**Computed formation energy and effective electron mass of selected crystals that contain silicon**

The formation energy and effective electron mass of 13 crystals that contain silicon were computed with GPAW, using r2SCAN, and are shown in the following table. One column, the mean atomic mass, comes from the formula rather than from the calculations.

```json
[
  {"crystal": "SiO2", "structure": "P4_12_12", "mean atomic mass (u)": 20.0, "formation energy (eV/atom)": -2.926, "electron mass (mₑ)": 0.526},
  {"crystal": "LuNbSiGeO8", "structure": "I-4m2", "mean atomic mass (u)": 41.4, "formation energy (eV/atom)": -2.819, "electron mass (mₑ)": 2.558},
  {"crystal": "Mg2SiGeO6", "structure": "Cc", "mean atomic mass (u)": 24.5, "formation energy (eV/atom)": -2.649, "electron mass (mₑ)": 0.461},
  {"crystal": "Si2GeO6", "structure": "C222", "mean atomic mass (u)": 25.0, "formation energy (eV/atom)": -2.490, "electron mass (mₑ)": 0.539},
  {"crystal": "Si2SnO6", "structure": "C2", "mean atomic mass (u)": 30.1, "formation energy (eV/atom)": -2.444, "electron mass (mₑ)": 0.563},
  {"crystal": "Si3CO8", "structure": "Fmm2", "mean atomic mass (u)": 18.7, "formation energy (eV/atom)": -2.311, "electron mass (mₑ)": 0.634},
  {"crystal": "SnSiO4", "structure": "Cc", "mean atomic mass (u)": 35.1, "formation energy (eV/atom)": -2.171, "electron mass (mₑ)": 0.529},
  {"crystal": "SiGePb2O8", "structure": "C2/m", "mean atomic mass (u)": 53.6, "formation energy (eV/atom)": -1.496, "electron mass (mₑ)": 0.153},
  {"crystal": "ZnAg2SiS4", "structure": "I-42m", "mean atomic mass (u)": 54.7, "formation energy (eV/atom)": -0.592, "electron mass (mₑ)": 0.224},
  {"crystal": "MgCdSi2As2P2", "structure": "C2", "mean atomic mass (u)": 50.6, "formation energy (eV/atom)": -0.358, "electron mass (mₑ)": 0.417},
  {"crystal": "Ti2Si3C5", "structure": "P3m1", "mean atomic mass (u)": 24.0, "formation energy (eV/atom)": -0.229, "electron mass (mₑ)": 0.686},
  {"crystal": "SiGe", "structure": "P-6m2", "mean atomic mass (u)": 50.4, "formation energy (eV/atom)": 0.032, "electron mass (mₑ)": 0.398},
  {"crystal": "SiSn", "structure": "wurtzite", "mean atomic mass (u)": 73.4, "formation energy (eV/atom)": 0.154, "electron mass (mₑ)": 0.129}
]
```

The effective electron mass ranges from 0.129 mₑ for SiSn to 2.558 mₑ for LuNbSiGeO8. There is a tendency for the effective electron mass to be smaller when the mean atomic mass is higher. One exception is LuNbSiGeO8. Its mean atomic mass is higher than that of SiO2 (41.4 u against 20.0 u), and still its effective electron mass, at 2.558 mₑ, is larger than that of SiO2, at 0.526 mₑ. It should be remembered that not all of these crystals need be makeable. The calculations do not decide this, and some exist only on paper.